The table lists the calculated surface energy and mean nearest-neighbour distance of 18 films with (10-10) faces that contain nitrogen. All values were obtained with PET-OMat-S in UPET.

```
crystal,crystal structure,film,surface energy (J/m²),mean nearest-neighbour distance (Å)
AcN(10-10),wurtzite,3.7 Å,0.6,2.40
Sc2Al3InN6(10-10),P31m,9.8 Å,1.3,1.92
Sc5AlN6(10-10),P31m,5.4 Å,1.4,2.02
TiNbN2(10-10),P-3m1,7.6 Å,1.5,2.11
Ga5InN6(10-10),P31m,4.9 Å,1.6,1.91
TiWN2(10-10),P-3m1,7.3 Å,1.6,2.10
MoN(10-10),P6_3/mmc,7.4 Å,1.7,2.12
TaMoN2(10-10),P-3m1,5.0 Å,1.7,2.12
TaW2N3(10-10),P-62m,8.6 Å,1.8,2.13
VMoN2(10-10),P-3m1,7.3 Å,1.9,2.03
Hf2NbN3(10-10),P-3m1,11.0 Å,2.1,2.14
ScInN2(10-10),R-3m,5.6 Å,2.2,2.10
TaNb2N3(10-10),P-62m,13.4 Å,2.3,2.16
Sc2InN3(10-10),P-3m1,5.6 Å,2.4,2.06
ZrTiN2(10-10),R-3m,4.5 Å,2.5,2.01
YSc2N3(10-10),P-3m1,11.4 Å,2.6,2.15
Re2N(10-10),P6_3/mmc,7.4 Å,2.7,2.14
Nb6C5N(10-10),P-31m,4.6 Å,3.0,2.06
```

Of all entries, Nb6C5N(10-10) has the highest surface energy (3.0 J/m²) and AcN(10-10) the lowest surface energy (0.6 J/m²). The table shows no clear relation between the surface energy and the mean nearest-neighbour distance.